Computed formation energies of selected crystals of space group Imm2

For 10 crystals of space group Imm2, we calculated the formation energies with PBE+D3(BJ), using GPAW 26.7.0, and collect the results in the following table. The mean atomic mass is given for reference. It depends only on the formula and was not computed.

<table>
<tr><th>crystal</th><th>formation energy (eV/atom)</th><th>mean atomic mass (u)</th></tr>
<tr><td>Cd3Sn5O8</td><td>-1.102</td><td>66.2</td></tr>
<tr><td>ScAlB10N12</td><td>-0.993</td><td>14.5</td></tr>
<tr><td>VSBrCl</td><td>-0.891</td><td>49.6</td></tr>
<tr><td>WMo3S8</td><td>-1.006</td><td>60.7</td></tr>
<tr><td>B3SbN4</td><td>-0.011</td><td>26.3</td></tr>
<tr><td>AlB3N4</td><td>-0.800</td><td>14.4</td></tr>
<tr><td>B4PN3</td><td>-0.486</td><td>14.5</td></tr>
<tr><td>In2Se3</td><td>-0.491</td><td>93.3</td></tr>
<tr><td>In3Sb2As</td><td>-0.085</td><td>110.5</td></tr>
<tr><td>VBrClO</td><td>-1.555</td><td>45.6</td></tr>
</table>

For these crystals, the formation energy and the mean atomic mass appear to vary independently of each other.